## Calculated net spin moment per atom and band gap on the k-point mesh of crystals that contain vanadium

I calculated the net spin moment per atom and band gap on the k-point mesh of 18 crystals that contain vanadium with r2SCAN, using VASP 6.6.1, and collect the results in the table below. I took the crystal structures from earlier relaxations performed with PBE+U. Gaps under 0.1 eV are given as zero.

| crystal | structure | net moment per atom (μB) | gap on the k-point mesh (eV) |
|---|---|---|---|
| Rb3VO3 | P2_1/c | 0.00 | 0.44 |
| VPbB3O7 | Cmme | 0.00 | 0.79 |
| LiVCdO4 | P4_322 | 0.00 | 2.12 |
| Sr3V2O7 | I4/mmm | 0.00 | 0.00 |
| VAl2O5 | I4_1/amd | 0.00 | 0.58 |
| LiVGeO4 | Cmcm | 0.00 | 0.96 |
| Na3VCuO4 | Cmcm | 0.00 | 0.67 |
| Sr3V4CdO12 | P4/mmm | 0.00 | 0.00 |
| BaV4Ag3O12 | Im-3 | 0.05 | 0.00 |
| K2V2CuO7 | P-42_1m | 0.08 | 1.26 |
| Ti2V2Sb2O11 | C2/m | 0.12 | 0.00 |
| K5V2TlO7 | Pc | 0.13 | 0.55 |
| VSn2O4 | P4_2/mbc | 0.14 | 0.56 |
| CaV4Fe3O12 | C2/m | 0.21 | 0.00 |
| VTlCdF6 | P4_2nm | 0.22 | 1.11 |
| Sr4V2CO9 | Imm2 | 0.25 | 0.85 |
| Li6VMn2F18 | P321 | 0.26 | 0.77 |
| NbV3O8 | Cm | 0.33 | 0.00 |

In this table I find no clear relation between the band gap on the k-point mesh and the net spin moment per atom.